Table of surface energy and mean nearest-neighbour distance for films with (100) faces that contain copper

The table below lists 12 films with (100) faces that contain copper. For each crystal it gives the surface energy and mean nearest-neighbour distance. All values were calculated with PET-OMat-S in UPET 0.3.1.

```
crystal         crystal structure    film  surface energy (J/m²)  mean nearest-neighbour distance (Å)
LiCuO(100)                 I4/mmm   8.5 Å                    2.3                                 1.86
CoCuGe2(100)               Pmn2_1   3.5 Å                    1.1                                 2.37
ZrInCuBi(100)              P4/nmm   6.3 Å                    0.8                                 2.85
SrCu2S2(100)               I4/mmm  11.2 Å                    0.8                                 2.42
Al4CuIr(100)                 I422   6.1 Å                    1.4                                 2.48
Cu3Se2(100)               P-42_1m  12.5 Å                    1.0                                 2.38
LaAl3Cu(100)                 I4mm   4.3 Å                    1.2                                 2.60
Sr2CuO3(100)                 Immm   5.3 Å                    1.4                                 2.08
CoNiCu(100)                  C2/m  12.2 Å                    2.2                                 2.46
ScCu3(100)                 I4/mmm   3.9 Å                    1.3                                 2.54
Mg2InCuS4(100)              I-42m   8.4 Å                    1.0                                 2.40
Cu2Pt(100)                 I4/mmm   5.5 Å                    1.7                                 2.53
```

The mean nearest-neighbour distance is largest for ZrInCuBi(100). Its value is 2.85 Å. The mean nearest-neighbour distance is smallest for LiCuO(100). Its value is 1.86 Å. The mean nearest-neighbour distance and the surface energy do not follow each other in any clear way. Knowing one does not tell you the other in this table. Look at Al4CuIr(100) and CoNiCu(100). They nearly share the same mean nearest-neighbour distance: 2.48 Å against 2.46 Å. But the surface energy of Al4CuIr(100) is 1.4 J/m², while that of CoNiCu(100) is 2.2 J/m².